**Table of bulk modulus and volume per atom for crystals that contain antimony**

The table lists bulk modulus and volume per atom for 7 crystals that contain antimony. I calculated every value with PBE, running GPAW.

| crystal | structure | bulk modulus (GPa) | volume per atom (Å³) |
|---|---|---|---|
| GaInSb2 | Pmn2_1 | 39.99 | 33.03 |
| AlGaIn2Sb4 | Pmm2 | 42.43 | 32.95 |
| PbSb | rock salt | 43.29 | 32.18 |
| AlGa2Sb3 | I-4m2 | 47.35 | 30.01 |
| Al3SbAs2 | I-4m2 | 60.39 | 25.63 |
| Ca6SbAsN2 | Fm-3m | 59.03 | 22.45 |
| ScPdSb | half-Heusler | 99.68 | 21.58 |

In terms of volume per atom, the range runs from 21.58 Å³ for ScPdSb up to 33.03 Å³ for GaInSb2. Where the bulk modulus is higher, the volume per atom tends to be smaller. Al3SbAs2 doesn't follow this. Its bulk modulus is higher than that of Ca6SbAsN2 (60.39 GPa against 59.03 GPa), yet its volume per atom, 25.63 Å³, is larger than the 22.45 Å³ of Ca6SbAsN2.